### Table of maximum atomic spin moment, change in volume per atom, maximum gap near the Fermi level and distance to the site's neighbours for bismuth-doped crystals

Using VASP with r2SCAN, maximum atomic spin moment, change in volume per atom, maximum gap near the Fermi level and distance to the site's neighbours were calculated for 11 bismuth-doped crystals. The table gives the results.

| crystal | crystal structure | defect | max. spin moment of an atom (μB) | change in volume (%) | max. gap near the Fermi level (eV) | mean distance to neighbours (Å) |
|---|---|---|---|---|---|---|
| Pb3O4 | Pbam | Bi-doped, cell of 28 atoms | 0.15 | 1.05 | 0.200 | 2.268 |
| Sr2ZnN2 | I4/mmm | Bi-doped, cell of 25 atoms | 0.26 | −0.82 | 0.558 | 2.749 |
| K2SnAs2 | Ibam | Bi-doped, cell of 30 atoms | 0.10 | 1.38 | 0.593 | 2.801 |
| MgZnCd3Te5 | R3m | Bi-doped, cell of 30 atoms | 0.43 | 0.57 | 0.655 | 2.867 |
| MnCd3Te4 | Pmm2 | Bi-doped, cell of 32 atoms | 4.38 | 0.22 | 0.867 | 2.845 |
| Sr3HfTi2O9 | P-3m1 | Bi-doped, cell of 30 atoms | 0.22 | 5.59 | 1.325 | 2.165 |
| SnS2 | I-42d | Bi-doped, cell of 30 atoms | 0.15 | 1.43 | 1.325 | 2.603 |
| Si3N4 | I-43d | Bi-doped, cell of 28 atoms | 0.15 | 6.40 | 1.767 | 2.165 |
| SnSiO4 | P2_1 | Bi-doped, cell of 24 atoms | 0.20 | 3.05 | 2.041 | 2.209 |
| Hf2CN4 | P-3m1 | Bi-doped, cell of 28 atoms | 0.12 | 2.66 | 2.279 | 2.237 |
| Si3GeO8 | Cmmm | Bi-doped, cell of 24 atoms | 0.18 | 22.48 | 2.815 | 2.283 |

The maximum gap near the Fermi level ranges from 0.200 eV for Bi-doped Pb3O4 to 2.815 eV for Bi-doped Si3GeO8. Sorting by maximum gap near the Fermi level puts the crystals roughly, but not strictly, in order of rising change in volume per atom. Compare Bi-doped MnCd3Te4 with Bi-doped Pb3O4. The maximum gap near the Fermi level of Bi-doped MnCd3Te4 is 0.867 eV, that of Bi-doped Pb3O4 0.200 eV, and yet the change in volume per atom of Bi-doped MnCd3Te4 (0.22 %) is smaller than that of Bi-doped Pb3O4 (1.05 %). Likewise for Bi-doped Hf2CN4 against Bi-doped Sr3HfTi2O9: the maximum gap near the Fermi level of Bi-doped Hf2CN4 is larger, 2.279 eV against 1.325 eV, yet its change in volume per atom is smaller, 2.66 % against 5.59 %. Mean maximum gap near the Fermi level: 2.208 eV for the 3 crystals that contain silicon, 0.975 eV for all others.